Crystals that contain oxygen: elastic constant C44, minimum direct gap and volume per atom

The following values of the elastic constant C44, minimum direct gap and volume per atom refer to 10 crystals that contain oxygen and were obtained from PBE+D3(BJ) calculations performed with Quantum ESPRESSO 7.5.

```
crystal,C44 (GPa),minimum direct gap (eV),volume per atom (Å³)
TlSbO2 (P4mm),23,1.6,18.68
Li2MgO2 (P-3m1),103,5.3,8.29
ZnH2O2 (P-3m1),27,2.8,8.15
BiBrO (P4/nmm),21,2.4,20.90
BiIO (P4/nmm),14,1.8,24.41
Ge2CO2 (I-4m2),32,1.5,12.20
AlGaO3 (R3m),47,2.0,10.39
MgO (rock salt),146,4.8,9.32
SnO2 (CdI2 type),8,1.8,13.69
BiClO (P4/nmm),25,3.0,18.62
```

A tendency can be seen for the volume per atom to be smaller in those crystals whose elastic constant C44 is higher. The tendency does not hold for TlSbO2 and SnO2. With an elastic constant C44 of 23 GPa, TlSbO2 exceeds SnO2 (8 GPa) in this respect, but its volume per atom of 18.68 Å³ is larger than that of SnO2, which is 13.69 Å³. The elastic constant C44 ranges from 8 GPa for SnO2 to 146 GPa for MgO. For BiClO 25 GPa, BiBrO 21 GPa, BiIO 14 GPa, which differ only by one element moving down a group of the periodic table, the elastic constant C44 is smaller at each successive step.